The values below were calculated, not measured. They cover lattice parameter c and volume per atom for 7 crystals of space group P-6m2 that contain copper and were obtained with LDA in Quantum ESPRESSO 7.5.

```
crystal,c (Å),volume per atom (Å³)
Cu2IBr3,10.20,25.2
Mg2Cu2AsP,6.97,15.5
Al6CuRu,7.60,14.8
Cu3Sn,7.81,14.5
Al6NiCu,7.58,14.4
Al6CoCu,7.43,14.0
CuRu3,8.36,12.8
```

In lattice parameter c, the table spanned 6.97 Å (Mg2Cu2AsP) to 10.20 Å (Cu2IBr3). Across these crystals, the lattice parameter c showed no clear dependence on the volume per atom.